# Calculated electron affinity, ionisation energy and minimum direct gap for films that contain aluminium

SIESTA 5.4.2 was used to calculate the electron affinity, ionisation energy and minimum direct gap of 10 films that contain aluminium with PBE+D3, and the results were entered in the table. Structural relaxation had been carried out earlier with a different method, PBEsol.

```
crystal	crystal structure	film	electron affinity (eV)	ionisation energy (eV)	minimum direct gap (eV)
AlGaInSb3(11-20)	P3m1	8.9 Å	3.75	4.5	1.2
AlSb(110)	zinc blende	10.9 Å	4.18	4.7	1.2
Al3Ga2SbAs4(11-20)	R3m	8.2 Å	3.99	4.9	1.3
Al2In3As5(100)	Imm2	8.4 Å	3.81	5.1	1.2
AlAs(110)	zinc blende	18.1 Å	4.28	5.2	1.5
GaAlAs2(11-20)	P3m1	8.0 Å	3.77	5.3	1.7
AlInO3(10-10)	P6_3/mmc	11.3 Å	4.22	5.5	1.4
AlN(10-10)	wurtzite	8.1 Å	2.95	5.6	2.7
AlGaInN3(001)	P2_1	4.9 Å	4.38	5.8	1.4
LaAlO3(11-20)	R-3c	8.0 Å	2.27	6.1	3.9
```

Of the crystals listed, LaAlO3(11-20) had the highest ionisation energy, 6.1 eV, and AlGaInSb3(11-20) had the lowest ionisation energy, 4.5 eV. A larger minimum direct gap mostly went together with a higher ionisation energy. Not every crystal followed this tendency. GaAlAs2(11-20), with a minimum direct gap of 1.7 eV, had a larger minimum direct gap than AlGaInN3(001) (1.4 eV), yet its ionisation energy of 5.3 eV was lower than the 5.8 eV of AlGaInN3(001). A mean ionisation energy of 4.7 eV was found for the 3 crystals that contain antimony, compared with 5.5 eV for the remainder.